The table lists the band gaps of 15 crystals of space group Fm-3m that contain fluorine, calculated with mBJ in VASP. Before these calculations, all structures had been relaxed with r2SCAN. No calculation is needed for the mean atomic mass, which follows from the formula.

| crystal | band gap (eV) | mean atomic mass (u) |
|---|---|---|
| Rb2NaAlF6 | 10.84 | 33 |
| K2NiF6 | 4.11 | 28 |
| Cs2NaAlF6 | 10.34 | 43 |
| Rb2KAsF6 | 5.82 | 40 |
| K2SnF6 | 8.50 | 35 |
| Cs2RbBiF6 | 6.33 | 67 |
| CsIn2MoF6 | 1.58 | 57 |
| KIn2MoF6 | 2.28 | 48 |
| Cs2AgBiF6 | 4.08 | 70 |
| K2SiF6 | 11.98 | 24 |
| Rb2AgBiF6 | 4.01 | 60 |
| Rb2KAlF6 | 10.46 | 35 |
| Rb2KInF6 | 8.74 | 44 |
| Rb2KScF6 | 8.57 | 37 |
| K2NaAlF6 | 11.16 | 24 |

- At 11.98 eV, the band gap of K2SiF6 is the largest in the table. The smallest is that of CsIn2MoF6, at 1.58 eV.
- Where the band gap is larger, the mean atomic mass is mostly lower.
- Cs2NaAlF6 departs from this pattern relative to K2NiF6. Its band gap is larger, 10.34 eV against 4.11 eV, while its mean atomic mass is higher, 43 u against 28 u.
- K2NiF6 and Cs2AgBiF6 show that a similar band gap need not mean a similar mean atomic mass. The band gaps are 4.11 eV and 4.08 eV, the mean atomic masses 28 u and 70 u.